# Calculated substitution energy and density of states near the Fermi level of bismuth-doped crystals

For 8 bismuth-doped crystals, the table gives the substitution energy and density of states near the Fermi level as calculated with PBE in SIESTA 5.4.2.

| crystal | crystal structure | defect | substitution energy (eV) | DOS within 0.4 eV of the Fermi level (states/eV per atom) |
|---|---|---|---|---|
| MoN | P6_3/mmc | Bi-doped, cell of 32 atoms | 5.6 | 0.440 |
| La3Sn | Cu3Au type | Bi-doped, cell of 32 atoms | −0.1 | 1.179 |
| VO2 | P4_2/mnm | Bi-doped, cell of 24 atoms | 5.2 | 0.420 |
| CoNi2S4 | I4_1/amd | Bi-doped, cell of 28 atoms | 2.3 | 0.627 |
| Ta3WN4 | P-6m2 | Bi-doped, cell of 32 atoms | 4.4 | 0.133 |
| Li3Ag3Sn2 | Pmm2 | Bi-doped, cell of 32 atoms | 0.1 | 0.266 |
| Si4Ge3C | P-43m | Bi-doped, cell of 32 atoms | 1.4 | 0.148 |
| Si2GeC | P3m1 | Bi-doped, cell of 36 atoms | 2.6 | 0.258 |

In the table, Bi-doped La3Sn has the highest density of states near the Fermi level, at 1.179 states/eV per atom, and Bi-doped Ta3WN4 has the lowest density of states near the Fermi level, at 0.133 states/eV per atom. For these crystals, the density of states near the Fermi level gives no clear indication of the substitution energy. The defects considered carry no charge, and the reference for exchanged atoms is the pure elements.